### Minimum direct gaps for crystals that contain zinc

For 10 crystals that contain zinc, FLEUR calculations at the revPBE level give the minimum direct gaps shown below. Before these calculations, each structure was relaxed with PBE. Mean atomic masses are fixed by the formulas and need no calculation.

\begin{tabular}{lrrr}
\hline
crystal & structure & mean atomic mass (u) & minimum direct gap (eV) \\
\hline
Mg3ZnO4 & Cmmm & 25.3 & 3.3 \\
Mg6ZnCdO8 & C2/m & 28.2 & 2.7 \\
ZnF2 & rutile & 34.5 & 3.7 \\
MgZn3O4 & Cm & 35.6 & 1.4 \\
ZnO & P4\_2/mnm & 40.7 & 0.9 \\
ZnS & P6\_3mc & 48.7 & 2.2 \\
Ba2ZnMoO6 & Fm-3m & 53.2 & 2.4 \\
MgZn3Se2S2 & P3m1 & 55.3 & 1.6 \\
BaZnAsF & P4/nmm & 74.2 & 0.3 \\
Zn3HgSe2S2 & P3m1 & 77.3 & 0.2 \\
\hline
\end{tabular}

A larger minimum direct gap tends to go with a lower mean atomic mass. Against this tendency, the minimum direct gap of Ba2ZnMoO6 exceeds that of MgZn3O4 (2.4 eV against 1.4 eV), while its mean atomic mass is higher: 53.2 u against 35.6 u. The tendency also fails for MgZn3Se2S2 and ZnO. Although the minimum direct gap of MgZn3Se2S2 is larger (1.6 eV against 0.9 eV), its mean atomic mass is higher (55.3 u against 40.7 u). Of all entries, ZnF2 has the largest minimum direct gap (3.7 eV) and Zn3HgSe2S2 the smallest (0.2 eV).